Results for transverse speed of sound and elastic constant C13 of crystals of two elements

The table below lists the transverse speed of sound and elastic constant C13 of 7 crystals of two elements. All values were calculated with PW91 using VASP 6.6.1.

```
crystal  structure  transverse speed of sound (km/s)  C13 (GPa)
CrSi2       P6_222                             5.523      107.6
InN       wurtzite                             2.812       76.7
ScSe     NiAs type                             3.144       67.5
GeSe           R3m                             2.164       22.6
SiSn5        P-3m1                             2.059       21.5
Bi5Sb3         R3m                             1.409       20.6
NaBi        P4/mmm                             1.518       13.8
```

The transverse speed of sound and the elastic constant C13 are broadly related in the same sense, a higher transverse speed of sound usually going with a higher elastic constant C13. Comparison of ScSe with InN shows a departure from this pattern. The transverse speed of sound of ScSe is higher (3.144 km/s compared with 2.812 km/s), whereas its elastic constant C13 is lower (67.5 GPa compared with 76.7 GPa). At one end of the range lies CrSi2, with a transverse speed of sound of 5.523 km/s, and at the other end lies Bi5Sb3, with a transverse speed of sound of 1.409 km/s.